What follows is a table of Fermi velocity and density of states near the Fermi level for 10 crystals of two elements, computed with Quantum ESPRESSO at the PBE+D2 level. The geometries come from an earlier relaxation with PBE and were kept as they were for the present calculations.

| crystal | structure | mean Fermi velocity (×10⁵ m/s) | DOS within 0.2 eV of the Fermi level (states/eV per atom) |
|---|---|---|---|
| ZnNi | P4/mmm | 7.3 | 0.31 |
| ZrGa3 | I4/mmm | 7.2 | 0.29 |
| Si3C | R3m | 6.5 | 0.18 |
| MoN | WC type | 6.1 | 0.56 |
| MoN | rock salt | 5.9 | 0.86 |
| MnSi | zinc blende | 4.8 | 0.62 |
| MoN | zinc blende | 3.7 | 1.08 |
| YTe | NiAs type | 3.6 | 0.74 |
| AlCo | CsCl type | 3.0 | 0.44 |
| CuRh | Pmma | 2.4 | 1.44 |

Of all entries, ZnNi has the highest Fermi velocity, at 7.3 ×10⁵ m/s, while CuRh has the lowest Fermi velocity, at 2.4 ×10⁵ m/s. The Fermi velocities and densities of states near the Fermi level in the table broadly move in opposite directions, so that a crystal with a higher Fermi velocity usually has a lower density of states near the Fermi level. An example that runs the other way is MoN (rock salt), whose Fermi velocity of 5.9 ×10⁵ m/s is higher than the 3.0 ×10⁵ m/s of AlCo, while its density of states near the Fermi level, 0.86 states/eV per atom, is higher than the 0.44 states/eV per atom found for AlCo.